Data set of crystals of four elements: minimum direct gap and volume per atom

The minimum direct gap and volume per atom listed here for 15 crystals of four elements are calculated values. We obtained them with LAK in VASP.

```
crystal     structure  minimum direct gap (eV)  volume per atom (Å³)
TaPbSbO6        F-43m                      3.6                13.874
TaSn2BiO6         R-3                      2.4                15.508
KScHf2O6         Amm2                      4.2                13.884
ZrTiPb2O6        P4mm                      2.8                14.188
Al3GaAs2P2         Pm                      2.2                22.177
HfPbSO2        P4/mmm                      2.3                17.729
LaYAl2O6         Imm2                      4.8                10.767
GaIn3As2P2       Pmm2                      0.8                26.738
LiV4BiO12         P-1                      2.0                12.192
YGaIn4N6           P3                      1.2                15.697
Al2GaInSe6         R3                      0.9                22.698
KHf2BiO6        I-42m                      2.9                13.676
Sr2ScNbO6        I4/m                      3.6                13.433
ZrHf2TiO8       P-42m                      3.9                10.973
KScTi2O6         Pmm2                      3.7                12.727
```

The volume per atom ranges from 10.767 Å³ for LaYAl2O6 to 26.738 Å³ for GaIn3As2P2. The minimum direct gap and the volume per atom mostly move in opposite directions: a larger minimum direct gap usually comes with a smaller volume per atom.

Compare KScHf2O6 with LiV4BiO12. Although KScHf2O6 has the larger minimum direct gap (4.2 eV, against 2.0 eV), its volume per atom of 13.884 Å³ is larger than the 12.192 Å³ of LiV4BiO12. Of the crystals in the table, 4 contain gallium. Their volume per atom averages 21.828 Å³, while the other crystals average 13.541 Å³.